**Calculated effective electron mass, minimum optical phonon frequency and effective hole mass for crystals that contain tin**

For 6 crystals that contain tin, the effective electron mass, minimum optical phonon frequency and effective hole mass were calculated with optB88-vdW, using SIESTA. The results are collected in the table that follows.

\begin{tabular}{lrrr}
\hline
crystal & electron mass (mₑ) & min. optical phonon at Γ (cm⁻¹) & hole mass (mₑ) \\
\hline
Y2SnPbO6 (R32) & 8.49 & -172 & 2.55 \\
ZrSnCl6 (P-31m) & 2.02 & 28 & 0.74 \\
PtSnS4 (P2/m) & 0.50 & 99 & 0.44 \\
PtSnS4 (C2/m) & 0.42 & 94 & 0.57 \\
GeSnO3 (Amm2) & 0.39 & -207 & 2.25 \\
SiSnC2 (R3m) & 0.32 & 171 & 0.39 \\
\hline
\end{tabular}

The spread in minimum optical phonon frequency is bounded by GeSnO3, at -207 cm⁻¹, and SiSnC2, at 171 cm⁻¹. Where the minimum optical phonon frequency is higher, the effective hole mass is generally smaller. The tendency does not hold everywhere. For Y2SnPbO6, the minimum optical phonon frequency is -172 cm⁻¹, above the -207 cm⁻¹ of GeSnO3, but the effective hole mass of Y2SnPbO6, 2.55 mₑ, is larger than that of GeSnO3, 2.25 mₑ.

A negative entry among the phonon frequencies above should be read as an imaginary frequency. Such a frequency shows that the crystal is not stable in the arrangement considered here.